Crystals of space group P-4m2: formation energy and lattice parameter a

The table lists the formation energy and lattice parameter a of 20 crystals of space group P-4m2, calculated with vdW-DF-cx in VASP. The column for mean atomic mass is derived from the formula rather than from the calculations.

\begin{tabular}{lrrr}
\hline
crystal & mean atomic mass (u) & formation energy (eV/atom) & a (Å) \\
\hline
TiFe2Co2Ni7 & 57.4 & -0.168 & 3.5326 \\
Ge3C & 57.5 & 0.508 & 3.6010 \\
CrFe2Co2Ni7 & 57.7 & -0.024 & 3.4993 \\
MnFe2Co2Ni7 & 57.9 & -0.054 & 3.5120 \\
Fe2Co3Ni3 & 58.1 & -0.039 & 3.5116 \\
Fe2Co2Ni7Cu & 58.7 & -0.018 & 3.5021 \\
SiGe3 & 61.5 & 0.012 & 3.9686 \\
Mg2PbP2 & 63.6 & -0.279 & 3.7406 \\
MnCo3Ni3Pt & 75.4 & 0.002 & 3.5579 \\
FeCo3Ni3Pt & 75.5 & -0.035 & 3.5601 \\
Co3Ni3CuPt & 76.4 & 0.017 & 3.5683 \\
Zn2PbP2 & 80.0 & 0.092 & 3.5418 \\
Co3Ni3PtW & 91.5 & -0.047 & 3.5795 \\
Cd2PbP2 & 98.8 & 0.143 & 3.8211 \\
Sn2PbP2 & 101.3 & 0.075 & 3.9451 \\
Fe2Ni3Pt3 & 109.1 & -0.152 & 3.6859 \\
HgPbS2 & 118.0 & -0.228 & 4.3869 \\
Hg2PbP2 & 134.1 & 0.287 & 3.8484 \\
HgPbSe2 & 141.4 & -0.149 & 4.5519 \\
HgPbTe2 & 165.7 & -0.015 & 4.7614 \\
\hline
\end{tabular}

- Of the crystals in the table, HgPbTe2 has the largest lattice parameter a at 4.7614 Å, and CrFe2Co2Ni7 has the smallest, at 3.4993 Å.
- There is a tendency for a higher mean atomic mass to go with a larger lattice parameter a.
- One counterexample is Co3Ni3PtW, whose mean atomic mass of 91.5 u is higher than that of SiGe3 (61.5 u), although its lattice parameter a, 3.5795 Å, is smaller than the 3.9686 Å of SiGe3.
- A steady rise in lattice parameter a is seen in HgPbS2 4.3869 Å, HgPbSe2 4.5519 Å, HgPbTe2 4.7614 Å, where one element moves down its group and the rest stays unchanged.

Not all of these crystals have necessarily been made. Such calculations cannot tell which can be, and some exist only on paper.